This table collects calculated minimum optical phonon frequency, formation energy and shear modulus for 17 crystals that contain platinum. The calculations were carried out in UPET with PET-OMat-S.

| crystal | structure | min. optical phonon at Γ (cm⁻¹) | formation energy (eV/atom) | shear modulus (GPa) |
|---|---|---|---|---|
| Al3NiPtRh | P4mm | 75 | -0.8795 | 56.35 |
| Ti2AlPt2P | R3m | 76 | -0.8759 | 49.11 |
| HfCoPtSi2 | Cmme | 54 | -0.7613 | 79.14 |
| Al3CoCuPt | P4mm | 80 | -0.5835 | 37.66 |
| Al9Pt2 | P2_1/c | -27 | -0.4762 | 46.05 |
| Ni3Pt3Si2 | Pmmm | 36 | -0.4145 | 83.50 |
| Ta6AlPt | Pm-3 | 71 | -0.3111 | 74.12 |
| NiPtGe | Pm | 33 | -0.3024 | 23.18 |
| NaPtGe3 | I4mm | 72 | -0.2846 | 13.21 |
| Pt3Ru3W2 | P-6m2 | 79 | -0.1765 | 137.57 |
| MnNi2Pt | Pmmm | 108 | -0.1377 | 75.39 |
| Mn4Co3Pt | P4/mmm | 82 | -0.1257 | 79.14 |
| GaCu6Pt | P4/mmm | 97 | -0.1159 | 43.34 |
| GaFe6Pt | P4/mmm | 106 | -0.0961 | 47.09 |
| TaTlPt | half-Heusler | 128 | -0.0560 | 53.26 |
| PdPt | P4/mmm | 138 | -0.0476 | 44.73 |
| CoNi6Pt | Fm-3m | 108 | -0.0172 | 95.01 |

Crystals whose formation energy is higher mostly turn out to have a higher minimum optical phonon frequency as well. NiPtGe goes against this. Its formation energy is higher than that of Ti2AlPt2P (-0.3024 eV/atom against -0.8759 eV/atom), yet its minimum optical phonon frequency is lower (33 cm⁻¹ against 76 cm⁻¹). The formation energy is highest for CoNi6Pt, at -0.0172 eV/atom, and lowest for Al3NiPtRh, at -0.8795 eV/atom. If the table is split into the 5 crystals that contain aluminium and the remainder, the mean formation energy is -0.6252 eV/atom for the first group and -0.2113 eV/atom for the second.

Negative values in this table should be read as imaginary phonon frequencies. Where one appears, the structure is not stable in the form considered. Calculations of this kind do not show whether all of these crystals can actually be made, and some of them exist only on paper.